For 12 crystals that contain yttrium, the formation energy, band gap and mean nearest-neighbour distance were computed at the r2SCAN level with VASP. The values are given in the table.

```
crystal     structure  formation energy (eV/atom)  band gap (eV)  mean nearest-neighbour distance (Å)
Lu2YCd3         P-3m1                       -0.37           0.00                                3.153
CaYAsS         P4/mmm                       -2.10           0.16                                2.883
Y3GaC           Pm-3m                       -0.66           0.00                                2.628
YAlAs2           P3m1                       -0.82           1.31                                2.541
YScBi2O6         P3m1                       -2.47           2.51                                2.263
Y2ScAlInN5       Imm2                       -1.37           1.29                                2.247
Y2O3             Pccn                       -3.76           3.66                                2.207
La3YZr4O14       R-3m                       -3.86           4.23                                2.151
YScAl2N4           Cm                       -1.57           1.45                                2.058
Y2Ge2O7         Fd-3m                       -2.91           4.05                                1.977
LuYAl2O6        I-42m                       -3.62           4.35                                1.956
YAl3F12         Im-3m                       -3.96           8.02                                1.808
```

The formation energy ranged from -3.96 eV/atom for YAl3F12 to -0.37 eV/atom for Lu2YCd3. Across the table, the band gap mostly decreased where the formation energy increased.

The comparison of YAlAs2 with CaYAsS ran counter to this: a formation energy of -0.82 eV/atom against -2.10 eV/atom came with a band gap of 1.31 eV against 0.16 eV, so the band gap of YAlAs2 was larger. For the 5 crystals that contain oxygen, the mean formation energy came to -3.32 eV/atom. For the remaining crystals it came to -1.55 eV/atom.